### Fluorine-doped crystals compared by maximum gap near the Fermi level and distance to the site's neighbours

We calculated the maximum gap near the Fermi level and distance to the site's neighbours of 8 fluorine-doped crystals. The method was PBE, and the runs were done in Quantum ESPRESSO 7.5.

| crystal | crystal structure | defect | max. gap near the Fermi level (eV) | mean distance to neighbours (Å) |
|---|---|---|---|---|
| SrS | rock salt | F-doped, cell of 32 atoms | 2.582 | 3.0290 |
| SiSn3O8 | R-3 | F-doped, cell of 24 atoms | 0.284 | 2.2330 |
| Ba2ZrTiO6 | P4mm | F-doped, cell of 40 atoms | 2.446 | 2.2185 |
| HfO2 | P2_1/c | F-doped, cell of 24 atoms | 4.088 | 2.2111 |
| ZrHfO4 | P-4m2 | F-doped, cell of 24 atoms | 4.261 | 2.1432 |
| Mn3Cd2O8 | P6_3mc | F-doped, cell of 26 atoms | 0.565 | 2.1386 |
| SiPbO3 | cubic perovskite | F-doped, cell of 40 atoms | 1.086 | 2.1143 |
| MgAl2O4 | R3m | F-doped, cell of 28 atoms | 3.810 | 2.1022 |

The maximum gap near the Fermi level and the distance to the site's neighbours do not track each other here. Knowing one tells you little about the other. In the table, F-doped SrS has the largest distance to the site's neighbours. That value is 3.0290 Å. At the other end sits F-doped MgAl2O4, with 2.1022 Å.